The table lists 8 cobalt-doped crystals that contain platinum. For each one it gives the substitution energy, change in volume per atom and distance to the site's neighbours. All values were calculated with PET-OMat-S in UPET.

| crystal | crystal structure | defect | substitution energy (eV) | change in volume (%) | mean distance to neighbours (Å) |
|---|---|---|---|---|---|
| PtSb2 | Pa-3 | Co-doped, cell of 24 atoms | 1.131 | -1.85 | 2.58 |
| Al3NiPt | P3m1 | Co-doped, cell of 30 atoms | 1.295 | -1.40 | 2.57 |
| LaGa2PtIr | Cmme | Co-doped, cell of 30 atoms | 1.613 | -1.15 | 2.41 |
| Pd2Pt | P-3m1 | Co-doped, cell of 24 atoms | 0.114 | -0.95 | 2.75 |
| PtIr | Pmmn | Co-doped, cell of 32 atoms | -0.167 | -0.84 | 2.73 |
| MnNi9Pt2 | Cmmm | Co-doped, cell of 24 atoms | 0.359 | -1.76 | 2.51 |
| PtSi | Pnma | Co-doped, cell of 32 atoms | 0.239 | -1.49 | 2.60 |
| V3Pt | Pm-3n | Co-doped, cell of 32 atoms | 1.035 | -1.18 | 2.62 |

- The substitution energy ranges from -0.167 eV for Co-doped PtIr up to 1.613 eV for Co-doped LaGa2PtIr.
- There is a clear trend. A larger distance to the site's neighbours tends to come with a lower substitution energy. A few crystals may break it.
- The tendency does not hold for Co-doped PtSb2 and Co-doped MnNi9Pt2. With 2.58 Å against 2.51 Å, Co-doped PtSb2 has the larger distance to the site's neighbours, but with 1.131 eV against 0.359 eV, its substitution energy is higher.

Two points about the defects. They are neutral, and their energies are for atoms exchanged with the pure elements.